# Calculated volume per atom and density of elemental crystals

For 10 elemental crystals, we calculated volume per atom and density with PBEsol in VASP 6.6.1. The results are in the table.

| crystal | structure | volume per atom (Å³) | density (g/cm³) |
|---|---|---|---|
| Rb | hcp | 86.48 | 1.6 |
| I | R-3m | 38.43 | 5.5 |
| Bi | Pm-3m | 33.35 | 10.4 |
| Te | Cmmm | 31.25 | 6.8 |
| Br | Immm | 30.84 | 4.3 |
| Sn | I4/mmm | 26.32 | 7.5 |
| Ge | Cmmm | 18.61 | 6.5 |
| Nb | Pm-3n | 17.91 | 8.6 |
| W | Pm-3m | 17.78 | 17.2 |
| Pt | Pm-3m | 17.29 | 18.7 |

Where the volume per atom is larger, the density is usually lower. Compare Bi and Ge. Bi has a larger volume per atom (33.35 Å³, against 18.61 Å³ for Ge), but a higher density (10.4 g/cm³, against 6.5 g/cm³). Bi is denser than Ge even with a larger volume per atom. Its atoms weigh 209 u on average, against 73 u for Ge. Density is the mean atomic mass over the volume per atom, so the heavier atoms decide it. In volume per atom, Pt sits at the bottom with 17.29 Å³. Rb sits at the top with 86.48 Å³. The volume per atom of Nb is 17.91 Å³, close to the 17.78 Å³ of W. Yet the density is 8.6 g/cm³ for Nb and 17.2 g/cm³ for W.